## Effective hole mass, density, mean nearest-neighbour distance and formation energy of crystals that contain lead

For 11 crystals that contain lead, the effective hole mass, density, mean nearest-neighbour distance and formation energy given below were obtained from r2SCAN calculations performed in GPAW.

| crystal | hole mass (mₑ) | density (g/cm³) | mean nearest-neighbour distance (Å) | formation energy (eV/atom) |
|---|---|---|---|---|
| Mg2Pb (antifluorite) | 0.1 | 5.34 | 2.9559 | -0.197 |
| NaPbI3 (cubic perovskite) | 0.1 | 4.02 | 3.4200 | -0.967 |
| PbS (rock salt) | 0.1 | 7.48 | 2.9837 | -0.686 |
| CsPbBr3 (cubic perovskite) | 0.2 | 4.59 | 3.2165 | -1.596 |
| CsPbBrCl2 (P4/mmm) | 0.2 | 4.27 | 3.0964 | -1.707 |
| Cs2CdPbBr6 (P4/mmm) | 0.2 | 4.64 | 3.0360 | -1.589 |
| HfTiPb2O6 (P4/mmm) | 0.5 | 9.25 | 2.1465 | -2.592 |
| PbZrO3 (P4mm) | 0.6 | 7.90 | 2.1257 | -2.713 |
| HfTiPb2O6 (R3m) | 0.7 | 9.14 | 2.0577 | -2.628 |
| SnPbCl2F2 (P4mm) | 1.2 | 6.01 | 2.6695 | -1.884 |
| Na2SrPbS4 (I-42m) | 1.3 | 3.73 | 2.6274 | -1.211 |

For the majority of entries, a larger mean nearest-neighbour distance is accompanied by a smaller effective hole mass. CsPbBr3 and Mg2Pb depart from this tendency. CsPbBr3 has the larger mean nearest-neighbour distance (3.2165 Å against 2.9559 Å), yet its effective hole mass (0.2 mₑ) is larger than that of Mg2Pb (0.1 mₑ). Another exception is found in CsPbBrCl2 relative to PbS: the mean nearest-neighbour distance is larger for CsPbBrCl2 (3.0964 Å versus 2.9837 Å), whereas the effective hole mass is larger for CsPbBrCl2 (0.2 mₑ versus 0.1 mₑ).